For 12 crystals that contain zirconium we calculated the Young's modulus, mean nearest-neighbour distance and bulk modulus with PET-OMat-S in UPET 0.3.1, and the results are gathered in the table below.

```
crystal             Young's modulus (GPa)  mean nearest-neighbour distance (Å)  bulk modulus (GPa)
Y2Zr3Hf2Ti (Fmm2)                   106.7                                 3.12                  73
Zr3Ti2Al (R32)                       99.3                                 3.01                  91
Li4Zr3Ti (I4mm)                      41.7                                 3.00                  28
ZrHfAs3Se (P4mm)                    149.0                                 2.80                 110
ZrMnOsMo (I-4m2)                    163.6                                 2.73                 189
Zr2HfC (P6_3/mmc)                   150.6                                 2.54                 112
Zr3HfC3N (R3m)                      391.9                                 2.31                 224
Zr4Nb2C3N3 (P-3m1)                  377.0                                 2.28                 246
Sc2ZrN3 (Immm)                      370.7                                 2.27                 209
Zr2Hf4CN5 (Cm)                      360.1                                 2.26                 242
ZrMoN2 (R-3m)                       205.4                                 2.22                 288
ZrGeO4 (Cmmm)                       250.6                                 1.96                 196
```

The bulk modulus and the mean nearest-neighbour distance broadly move in opposite directions here, with a higher bulk modulus typically paired with a smaller mean nearest-neighbour distance. One exception to this is Zr4Nb2C3N3, which has a higher bulk modulus than ZrGeO4 (246 GPa against 196 GPa), yet its mean nearest-neighbour distance of 2.28 Å is larger than the 1.96 Å of ZrGeO4. The largest mean nearest-neighbour distance in the table belongs to Y2Zr3Hf2Ti (3.12 Å), and the smallest to ZrGeO4 (1.96 Å).